### Grüneisen parameter, density and entropy at 298 K of crystals of two elements

PET-OMAD-S calculations in UPET supplied the Grüneisen parameter, density and entropy at 298 K of the 9 crystals of two elements in the following table.

```
crystal,Grüneisen parameter at 300 K,density (g/cm³),entropy at 298 K (J/(K·mol of atoms))
Mg3Sb2 (C2/m),1.49,4.09,37.73
HfPt (Cmcm),1.92,16.97,41.89
ZrB (rock salt),1.34,5.89,19.72
Li3Ag (Cu3Au type),1.28,3.27,29.36
Si5Sn (P3m1),0.19,3.24,24.70
LiGa3 (Cu3Au type),2.98,5.66,38.43
LiPd (WC type),1.35,6.98,27.39
Nb3V (Fm-3m),1.64,8.32,35.87
RhIr (P4/mmm),2.28,17.80,32.13
```

On the whole, the density is higher where the Grüneisen parameter is larger. An exception is LiGa3: its Grüneisen parameter is larger than that of Nb3V (2.98 against 1.64), yet its density is lower (5.66 g/cm³ against 8.32 g/cm³). The same holds for Mg3Sb2 relative to ZrB. Its Grüneisen parameter is larger (1.49 against 1.34), while its density is lower (4.09 g/cm³ against 5.89 g/cm³).